Using PET-OMAD-S in UPET, I worked out the volume per atom, formation energy and minimum optical phonon frequency for 17 crystals that contain silver, and these calculated values make up the table below.

| crystal | structure | volume per atom (Å³) | formation energy (eV/atom) | min. optical phonon at Γ (cm⁻¹) |
|---|---|---|---|---|
| CuAgN | P-6m2 | 13.2 | 0.57 | 91.31 |
| TaAgPtRu | F-43m | 15.5 | -0.10 | 125.03 |
| Al3Ag | P4/mmm | 16.1 | -0.04 | 79.46 |
| AgPd2Sn | F-43m | 16.4 | -0.29 | 124.26 |
| TaNbAg2 | P4/mmm | 16.8 | 0.28 | 89.58 |
| Li3Ag3Sn2 | Pmm2 | 17.3 | -0.28 | 76.97 |
| Ag5PdSn2 | Pmm2 | 17.6 | -0.13 | 56.95 |
| MgAgP | half-Heusler | 18.4 | -0.18 | 167.58 |
| Zn2GaAgS4 | Pmn2_1 | 20.1 | -0.67 | 45.21 |
| In4CuAg | I422 | 20.5 | -0.02 | 59.33 |
| Zr2Ag | I4/mmm | 20.5 | -0.12 | 113.97 |
| Na2Ag3Cl5 | C2/m | 20.8 | -0.98 | 42.59 |
| Na2AgSn | F-43m | 21.5 | -0.14 | 82.42 |
| NaAg4Sb2 | R-3m | 21.9 | -0.08 | 39.27 |
| AgGeAs | P4_2/mmc | 22.0 | 0.36 | -62.25 |
| KIn6Ag4 | P-6m2 | 23.1 | -0.10 | 42.99 |
| Cs2Ag2Br3Cl3 | Fmm2 | 29.1 | -1.10 | 22.73 |

On the whole, crystals with a higher minimum optical phonon frequency have a smaller volume per atom, although the pattern is not perfect. MgAgP and Al3Ag are a case where the tendency fails, since MgAgP has the higher minimum optical phonon frequency (167.58 cm⁻¹ compared with 79.46 cm⁻¹) but a volume per atom that is larger (18.4 Å³ compared with 16.1 Å³). The volume per atom ranges from 13.2 Å³ for CuAgN up to 29.1 Å³ for Cs2Ag2Br3Cl3.

Where the table gives a negative phonon frequency, this is to be understood as an imaginary one, and it implies that the crystal is not stable in the structure shown.